## Calculated ionisation energy and minimum direct gap for films with (10-10) faces that contain sulfur

I ran PBE calculations in VASP for 14 films with (10-10) faces that contain sulfur, and the table collects the resulting ionisation energy and minimum direct gap.

```
crystal         crystal structure                     film  ionisation energy (eV)  minimum direct gap (eV)
NaS(10-10)                  P-62m                   11.1 Å                    3.77                     1.12
Zn3TeS2(10-10)                  –  10 Å, Te at the surface                    4.43                     0.84
MgS(10-10)                 P6_3mc                    3.5 Å                    4.75                     1.16
PbS(10-10)                 P6_3mc                   14.2 Å                    4.84                     0.65
Pb6SeS5(10-10)              P-3m1                   11.1 Å                    4.87                     0.87
Mg2TeS(10-10)                   –    7 Å, S at the surface                    5.42                     1.42
Zn3Te2S(10-10)                  –   11 Å, S at the surface                    5.47                     1.25
Zn4SeS3(10-10)                  –  13 Å, Se at the surface                    5.54                     1.72
Zn4S3O(10-10)                   –   13 Å, O at the surface                    5.58                     1.60
Zn3S2O(10-10)                   –   10 Å, O at the surface                    5.68                     1.60
Mg3Te2S(10-10)                  –   12 Å, S at the surface                    5.68                     2.36
Zn2SeS(10-10)              P6_3mc                    3.4 Å                    5.77                     2.23
CdZnS2(10-10)              P6_3mc                    6.9 Å                    5.79                     1.49
CdS(10-10)               wurtzite                    7.3 Å                    5.96                     1.62
```

The minimum direct gap and the ionisation energy largely move in step: the larger the one, the higher the other, as a rule. The rule does not hold for Zn4SeS3(10-10) compared with CdZnS2(10-10). Its minimum direct gap is larger (1.72 eV versus 1.49 eV), but its ionisation energy is lower (5.54 eV versus 5.79 eV).